Films with (11-20) faces that contain nitrogen: surface energy and mean nearest-neighbour distance

Calculations with PET-OMAD-S in UPET gave the surface energy and mean nearest-neighbour distance of 10 films with (11-20) faces that contain nitrogen, which are collected in the table.

```
crystal         crystal structure    film  surface energy (J/m²)  mean nearest-neighbour distance (Å)
TiTaCN(11-20)                 R3m   4.6 Å                    3.4                                2.087
Ga2AsN(11-20)                 R3m   5.4 Å                    0.5                                2.042
NbN(11-20)                WC type   8.8 Å                    2.8                                2.135
Ba2N(11-20)                  R-3m  10.1 Å                    0.2                                2.526
In2PN(11-20)                 P3m1   7.8 Å                    0.5                                2.206
AlGaAsN(11-20)                R3m   5.3 Å                    0.5                                2.020
TaNbCN(11-20)                P3m1   6.0 Å                    3.2                                2.077
ScGaN2(11-20)                R-3m   9.3 Å                    2.2                                2.031
HfNbN2(11-20)               P-6m2   9.1 Å                    2.5                                2.131
ZnSnN2(11-20)               P-6m2   7.4 Å                    1.0                                2.049
```

Of all entries, TiTaCN(11-20) has the highest surface energy (3.4 J/m²) and Ba2N(11-20) the lowest (0.2 J/m²). The values of the surface energy and of the mean nearest-neighbour distance appear unrelated in this table.